The following values of minimum direct gaps were calculated for 12 crystals that contain germanium with r2SCAN, using GPAW. Unlike the other columns, the mean atomic mass follows directly from the formula.

```
crystal     structure  mean atomic mass (u)  minimum direct gap (eV)
Tl2CdGeTe4      I-42m                   138                      0.7
Lu2GeTe         I-42d                   138                      0.7
SiGe7            Amm2                    67                      0.5
CdGeN2          I-42d                    53                      1.2
GeS          wurtzite                    52                      1.7
ZrHfGeO6         P3m1                    49                      2.7
Y2Ge2O7         Fd-3m                    40                      4.2
Si3Ge            Fmm2                    39                      0.6
Zn4Si3GeN8         P1                    33                      3.7
TiGe3O8          P2/m                    33                      1.8
SiGeO4         P6_3mc                    27                      5.1
SiGeO4           Ima2                    27                      5.0
```

The minimum direct gap is mostly smaller where the mean atomic mass is higher, though not in every case. CdGeN2 and Si3Ge run against this tendency: CdGeN2 has the higher mean atomic mass (53 u against 39 u), yet its minimum direct gap is larger (1.2 eV against 0.6 eV). The tendency also fails for Y2Ge2O7 relative to TiGe3O8. With a higher mean atomic mass of 40 u compared with 33 u, Y2Ge2O7 nevertheless shows a larger minimum direct gap, 4.2 eV against 1.8 eV. The 5 crystals that contain oxygen have a mean minimum direct gap of 3.8 eV, the others one of 1.3 eV.